The following values of elastic constant C44 and volume per atom were computed for 6 crystals of four elements. All calculations were performed with PBEsol in VASP.

| crystal | structure | C44 (GPa) | volume per atom (Å³) |
|---|---|---|---|
| ScGaInN3 | P3m1 | 96 | 11.1 |
| Sc2AlGaSe6 | R3 | 28 | 22.3 |
| Ga5SbAs2P2 | I-4m2 | 53 | 22.7 |
| GaInSbP | P4mm | 10 | 23.8 |
| NaSrIn3P4 | P-43m | 9 | 27.2 |
| CsTiTlCl6 | P3m1 | 3 | 27.8 |

At one end of the range lies CsTiTlCl6, whose volume per atom of 27.8 Å³ is the largest in the table. At the other end lies ScGaInN3, with 11.1 Å³. The elastic constant C44 and the volume per atom are seen to move in opposite directions in most cases, so that crystals with a higher elastic constant C44 tend to show a smaller volume per atom. The trend does not hold for Ga5SbAs2P2 and Sc2AlGaSe6: although Ga5SbAs2P2 has the higher elastic constant C44 of the two (53 GPa against 28 GPa), its volume per atom of 22.7 Å³ is larger than the 22.3 Å³ of Sc2AlGaSe6.